Results for crystals of three elements, transverse speed of sound and bulk modulus

For 16 crystals of three elements, transverse speed of sound and bulk modulus were computed with MACE-MPA-0, using MACE 0.3.16, and are collected below. The column for mean atomic mass is fixed by each formula and was not calculated.

<table>
<tr><th>crystal</th><th>structure</th><th>transverse speed of sound (km/s)</th><th>mean atomic mass (u)</th><th>bulk modulus (GPa)</th></tr>
<tr><td>MnRhP4</td><td>P2/m</td><td>4.42</td><td>46.96</td><td>173.24</td></tr>
<tr><td>NbFeO4</td><td>Cmmm</td><td>4.10</td><td>35.46</td><td>197.06</td></tr>
<tr><td>HfTa3C4</td><td>Pm-3m</td><td>4.05</td><td>96.17</td><td>354.22</td></tr>
<tr><td>MgSb2O6</td><td>Cmmm</td><td>3.85</td><td>40.42</td><td>147.88</td></tr>
<tr><td>Hf5Ti3N8</td><td>C2/m</td><td>3.53</td><td>71.76</td><td>261.97</td></tr>
<tr><td>Ta2Cd2O7</td><td>Fd-3m</td><td>3.25</td><td>63.52</td><td>164.22</td></tr>
<tr><td>YNi4Cu</td><td>Cmmm</td><td>2.97</td><td>64.54</td><td>135.87</td></tr>
<tr><td>LuWO4</td><td>Cmmm</td><td>2.93</td><td>70.47</td><td>182.50</td></tr>
<tr><td>Mg3ZnSe4</td><td>C2/m</td><td>2.87</td><td>56.77</td><td>63.76</td></tr>
<tr><td>CoCuPt</td><td>P3m1</td><td>2.35</td><td>105.85</td><td>184.16</td></tr>
<tr><td>Sn2Se3S</td><td>R-3m</td><td>1.96</td><td>84.40</td><td>34.54</td></tr>
<tr><td>Al2CoPt3</td><td>P4mm</td><td>1.90</td><td>116.36</td><td>173.32</td></tr>
<tr><td>FeAgAs</td><td>P4/nmm</td><td>1.83</td><td>79.55</td><td>109.83</td></tr>
<tr><td>K2PtH6</td><td>Fm-3m</td><td>1.64</td><td>31.04</td><td>22.62</td></tr>
<tr><td>Cd4TeSe3</td><td>P-43m</td><td>1.58</td><td>101.77</td><td>37.65</td></tr>
<tr><td>TlAgTe</td><td>Pnma</td><td>1.00</td><td>146.62</td><td>30.97</td></tr>
</table>

There is a general tendency for a higher transverse speed of sound to come with a higher bulk modulus. Not every pair follows the tendency. The transverse speed of sound of MgSb2O6 is higher than that of CoCuPt (3.85 km/s versus 2.35 km/s), while its bulk modulus of 147.88 GPa is lower than the 184.16 GPa of CoCuPt. The 3 crystals that contain selenium have a mean bulk modulus of 45.32 GPa, against 164.45 GPa for the rest. With almost equal transverse speed of sound, 4.10 km/s for NbFeO4 and 4.05 km/s for HfTa3C4, the two still end up far apart in bulk modulus, at 197.06 GPa and 354.22 GPa. The highest bulk modulus in the table belongs to HfTa3C4 (354.22 GPa), the lowest bulk modulus to K2PtH6 (22.62 GPa).